### Table: distance to the site's neighbours, maximum gap near the Fermi level and change in volume per atom of point defects in crystals that contain silicon

Below: distance to the site's neighbours, maximum gap near the Fermi level and change in volume per atom for 17 point defects in crystals that contain silicon, as calculated with r2SCAN+D3(BJ)-ATM in the unnamed code.

| crystal | crystal structure | defect | mean distance to neighbours (Å) | max. gap near the Fermi level (eV) | change in volume (%) |
|---|---|---|---|---|---|
| SiO2 | I-42d | Se-doped, cell of 24 atoms | 2.23 | 4.807 | 4.702 |
| HfSiO4 | I4_1/amd | 12.5% V | 2.11 | 1.397 | -1.379 |
| Ca3SiO | Imma | Bi-doped, cell of 40 atoms | 3.40 | 0.272 | 0.809 |
| Mg2SiO4 | P-3m1 | 25% In | 2.02 | 4.282 | 4.007 |
| SrCu2SiS4 | I-42m | Sb-doped, cell of 32 atoms | 2.48 | 1.159 | 3.393 |
| ZnCu2SiSe4 | Pmn2_1 | Ga-doped, cell of 32 atoms | 2.57 | 0.485 | 1.202 |
| Sr3SiO | Imma | Sb-doped, cell of 40 atoms | 3.63 | 0.352 | 0.355 |
| SiC | R3m | 3.12% Ga | 1.99 | 1.910 | 0.602 |
| CdSiAs2 | I-42d | Ga-doped, cell of 40 atoms | 2.53 | 0.951 | -0.190 |
| Si5GeC4 | I-4 | In-doped, cell of 40 atoms | 2.21 | 1.125 | 2.375 |
| Si2N2O | Cmc2_1 | Se-doped, cell of 60 atoms | 2.21 | 5.205 | 1.213 |
| InSiTe3 | P-31m | Bi-doped, cell of 30 atoms | 2.66 | 0.234 | -0.198 |
| ZnSiO3 | R-3 | 12.5% Sn | 2.02 | 4.184 | 3.557 |
| In2Si2O7 | C2/m | 12.5% Nb | 1.85 | 3.324 | 3.425 |
| SiN2 | Pa-3 | Na-doped, cell of 48 atoms | 2.12 | 5.151 | 2.586 |
| ZnCu2SiS4 | Pmn2_1 | Ge-doped, cell of 32 atoms | 2.24 | 1.493 | 0.856 |
| ZnAg2SiO4 | Pc | In-doped, cell of 32 atoms | 2.06 | 0.814 | 2.842 |

Of the crystals in the table, Sb-doped Sr3SiO had the largest distance to the site's neighbours (3.63 Å) and In2Si2O7 with 12.5% Nb the smallest distance to the site's neighbours (1.85 Å). A larger maximum gap near the Fermi level tended to go with a smaller distance to the site's neighbours in this table. Se-doped Si2N2O and SiC with 3.12% Ga were one exception. Although Se-doped Si2N2O had the larger maximum gap near the Fermi level (5.205 eV, against 1.910 eV for SiC with 3.12% Ga), its distance to the site's neighbours of 2.21 Å was larger than the 1.99 Å of SiC with 3.12% Ga.